## Films that contain titanium compared by net spin moment per atom and mean nearest-neighbour distance

Here we compare net spin moment per atom and mean nearest-neighbour distance for 11 films that contain titanium. The values come from calculations with PBE, run in VASP.

\begin{tabular}{lrrrr}
\hline
crystal & crystal structure & film & net moment per atom (μB) & mean nearest-neighbour distance (Å) \\
\hline
Ti3SO5(110) & – & 10 Å, S at the surface & 0.02 & 1.9829 \\
TiCo(110) & CsCl type & 6.3 Å & 0.04 & 2.4970 \\
HfTi2NbSi4(010) & – & 10 Å, Nb at the surface & 0.06 & 2.5036 \\
CaTiBePb2(100) & P4/nmm & 6.7 Å & 0.07 & 2.7287 \\
TiTa2VSi4(100) & – & 7 Å, V at the surface & 0.09 & 2.5364 \\
TiMo2N3(11-20) & – & 9 Å, Ti at the surface & 0.09 & 2.1023 \\
TiAu3(100) & I4/mmm & 4.3 Å & 0.16 & 2.7369 \\
TiVO4(010) & Cmmm & 6.6 Å & 0.17 & 1.8493 \\
TiAlCo2(110) & – & 8 Å, Al at the surface & 0.22 & 2.4729 \\
TiCoCu2(110) & Pmmm & 6.5 Å & 0.23 & 2.4113 \\
Ti2Co(0001) & – & 14 Å, Co at the surface & 0.38 & 2.5543 \\
\hline
\end{tabular}

TiAu3(100) has the largest mean nearest-neighbour distance in the table, at 2.7369 Å. TiVO4(010) has the smallest mean nearest-neighbour distance, at 1.8493 Å. In this table, mean nearest-neighbour distance and net spin moment per atom show no clear relation. By mean nearest-neighbour distance, TiCo(110) and TiAlCo2(110) are almost equal (2.4970 Å and 2.4729 Å). By net spin moment per atom, they are not: 0.04 μB against 0.22 μB.